### Calculated effective electron mass and band gap of crystals of four elements

The table below gives the effective electron mass and band gap of 6 crystals of four elements. All values were calculated with PBEsol in the unnamed plane-wave code.

| crystal | structure | electron mass (mₑ) | band gap (eV) |
|---|---|---|---|
| Y3Ga2InN6 | P3m1 | 0.19 | 0.93 |
| LuBi2ClO4 | P4/mmm | 0.25 | 1.14 |
| LaZrNO2 | Pmma | 0.51 | 1.32 |
| LiPTeO6 | Imma | 0.56 | 1.85 |
| Ba2Ti3PbO9 | P4/mmm | 0.61 | 1.87 |
| HfSiSn2O8 | Pm | 0.31 | 1.92 |

As a rule, the effective electron mass is larger where the band gap is larger, though the rule is not strict. The tendency does not hold for HfSiSn2O8 and LiPTeO6. With 1.92 eV against 1.85 eV, HfSiSn2O8 has the larger band gap, but with 0.31 mₑ against 0.56 mₑ, its effective electron mass is smaller.